The table below gives the volume per atom and refractive index of 11 crystals that contain lanthanum. All values come from PBE calculations carried out in Quantum ESPRESSO 7.5.

| crystal | volume per atom (Å³) | long-wavelength refractive index |
|---|---|---|
| LaIO (P4/nmm) | 29.36 | 2.057 |
| Cs2NaLaCl6 (Fm-3m) | 34.87 | 1.626 |
| LaBr3 (P6_3/m) | 32.31 | 2.097 |
| La2Se2S (P-6m2) | 35.21 | 2.432 |
| LaCuSeO (P4/nmm) | 18.36 | 2.853 |
| LaBO3 (P2_1/m) | 13.15 | 1.915 |
| LaCuSO (P4/nmm) | 17.08 | 2.718 |
| LaCl3 (P6_3/m) | 27.41 | 1.932 |
| LaI3 (P6_3/m) | 41.32 | 2.321 |
| LaOF (P4/nmm) | 16.30 | 1.897 |
| LaAlO3 (I4/mcm) | 11.18 | 2.169 |

We find no clear connection between the volume per atom and the refractive index of these crystals. For the refractive index, LaCuSeO marks the upper end of the table at 2.853, and Cs2NaLaCl6 marks the lower end at 1.626. The volume per atom hardly separates Cs2NaLaCl6 from La2Se2S (34.87 Å³ against 35.21 Å³), but the refractive index does: 1.626 for Cs2NaLaCl6, 2.432 for La2Se2S. Volumes from PBE typically exceed measured ones by a small amount, which makes the densities slightly too low.